### Calculated distance to the site's neighbours and change in volume per atom of point defects in crystals that contain hafnium

This table holds 13 point defects in crystals that contain hafnium. Each row gives the distance to the site's neighbours and change in volume per atom, calculated with PBE+D3(BJ) in GPAW.

```
crystal     crystal structure                                            defect  mean distance to neighbours (Å)  change in volume (%)
HfNbS4                  P-3m1                                            25% Bi                           3.0289                   8.7
HfSn2SeS5                P3m1                                            20% Sb                           3.0324                   3.2
ZrHfSe2S2               P-3m1                        Te-doped, cell of 24 atoms                           2.8713                   2.7
HfS3                   P2_1/m  16.7% I, +1.5% biaxial strain in the (001) plane                           2.5628                   2.4
Hf2TiSe3S3               P3m1                        Cl-doped, cell of 36 atoms                           2.5905                   0.7
Hf3Se2S4                P-3m1                        Sb-doped, cell of 36 atoms                           2.9337                   0.4
Hf5Se8S2                 P3m1                                          4.17% Sb                           2.8803                  −0.5
Zr2HfSeS5                P3m1                        As-doped, cell of 36 atoms                           2.7293                  −0.7
HfSe2               CdI2 type   5.56% P, −3% biaxial strain in the (0001) plane                           2.5264                  −0.7
ZrHf2Se6                P-3m1                         P-doped, cell of 36 atoms                           2.5494                  −1.5
Hf2TeSe3                P-3m1                                          8.33% Nb                           2.6875                  −1.9
Hf4Te3Se5                  Cm                                             10% P                           2.5446                  −2.1
HfS2                CdI2 type   8.33% N, +3% biaxial strain in the (0001) plane                           2.0693                  −2.8
```

Crystals with a larger change in volume per atom mostly have a larger distance to the site's neighbours as well. An exception is HfS3 with 16.7% I against Hf5Se8S2 with 4.17% Sb. Its change in volume per atom is larger (2.4 % against −0.5 %), yet its distance to the site's neighbours is smaller (2.5628 Å against 2.8803 Å). HfSe2 with 5.56% P and Hf2TeSe3 with 8.33% Nb give one more counterexample. Here HfSe2 with 5.56% P has the larger change in volume per atom: −0.7 % versus −1.9 %. But the distance to the site's neighbours of HfSe2 with 5.56% P is 2.5264 Å, and that value is smaller than the 2.6875 Å of Hf2TeSe3 with 8.33% Nb. The change in volume per atom ranges from −2.8 % for HfS2 with 8.33% N to 8.7 % for HfNbS4 with 25% Bi.